This table brings together 6 point defects in crystals that contain cobalt and their density of states near the Fermi level, maximum atomic spin moment and defect formation energy. The numbers come from PBEsol calculations run in VASP.

| crystal | crystal structure | defect | DOS within 0.4 eV of the Fermi level (states/eV per atom) | max. spin moment of an atom (μB) | defect formation energy (eV) |
|---|---|---|---|---|---|
| CoNi | P4/mmm | Co vacancy, cell of 31 atoms | 1.2 | 1.7 | 1.708 |
| Co3Ir | P-6m2 | Co-on-Ir antisite, cell of 36 atoms | 1.2 | 1.7 | −0.162 |
| AlCo2 | P-3m1 | Co vacancy (next to 8 Co), cell of 35 atoms | 1.0 | 1.7 | 1.318 |
| AlCo | C2/m | Al-on-Co antisite, cell of 36 atoms | 0.8 | 0.4 | −0.320 |
| CoCu5 | R-3m | Cu-on-Co antisite, cell of 24 atoms | 0.7 | 1.4 | 2.644 |
| Al2CoCu | P4/mmm | Al-on-Cu antisite, cell of 32 atoms | 0.4 | 0.3 | 0.932 |

The maximum atomic spin moment and the density of states near the Fermi level mostly go up together in this table: a larger maximum atomic spin moment usually comes with a higher density of states near the Fermi level. Not all crystals follow this pattern. The maximum atomic spin moment is larger for the Cu-on-Co antisite in CoCu5 (1.4 μB) than for the Al-on-Co antisite in AlCo (0.4 μB), whereas the density of states near the Fermi level of the Cu-on-Co antisite in CoCu5 (0.7 states/eV per atom) is lower than that of the Al-on-Co antisite in AlCo (0.8 states/eV per atom). The mean maximum atomic spin moment is 0.8 μB among the 3 crystals that contain aluminium, compared with 1.6 μB among the rest. These are neutral defects. The energies listed are for atoms exchanged with the pure elements.